The band gaps of crystals of space group P321

Using the unnamed code and the HSE06 method, we computed the band gaps for 6 crystals of space group P321, and the table gathers them in one place. The crystal structures used here had been relaxed beforehand with a different method, PBEsol. The mean atomic mass was not computed in the calculations but derived from the formula.

```
crystal	mean atomic mass (u)	band gap (eV)
Ta5V5N12	60.3	0.000
Sr3TaAl3Si2O14	35.0	6.427
Ta5Nb5N12	69.9	0.000
Sr3TaIn3Si2O14	46.5	4.676
Sr3TaGa3Si2O14	40.6	5.837
Ta5Cr5N12	60.6	0.000
```

There is a general tendency in the table for a larger band gap to go along with a lower mean atomic mass. Consider Sr3TaAl3Si2O14 6.427 eV, Sr3TaGa3Si2O14 5.837 eV, Sr3TaIn3Si2O14 4.676 eV. As one element is replaced by the next heavier member of its group, the band gap decreases each time.